The table lists density, mean nearest-neighbour distance and formation energy for 11 crystals that contain tungsten, calculated with PET-OMat-S in UPET 0.3.1.

| crystal | density (g/cm³) | mean nearest-neighbour distance (Å) | formation energy (eV/atom) |
|---|---|---|---|
| HfWC2 (R-3m) | 14.12 | 2.230 | -0.484 |
| CrWN2 (P-6m2) | 11.45 | 2.136 | -0.410 |
| WMoB4 (P-6m2) | 9.70 | 1.935 | -0.382 |
| Ti2TaWSi4 (Pmm2) | 7.79 | 2.621 | -0.320 |
| TiPtRuW (P4mm) | 14.04 | 2.597 | -0.315 |
| W3Mo2N5 (Amm2) | 13.14 | 2.188 | -0.294 |
| RhIrW2 (Pmma) | 18.27 | 2.728 | -0.246 |
| HfW5Si9 (Fmm2) | 10.38 | 2.600 | -0.216 |
| AlPtW6 (Pm-3) | 17.33 | 2.562 | -0.037 |
| TiW (CsCl type) | 11.98 | 2.752 | 0.094 |
| ReW (CsCl type) | 19.65 | 2.728 | 0.098 |

The formation energy and the mean nearest-neighbour distance tend to increase together across the table. AlPtW6 and Ti2TaWSi4 go against this: AlPtW6 has the higher formation energy (-0.037 eV/atom against -0.320 eV/atom), yet its mean nearest-neighbour distance is smaller, 2.562 Å against 2.621 Å. ReW has the highest formation energy in the table, 0.098 eV/atom, and HfWC2 the lowest, -0.484 eV/atom.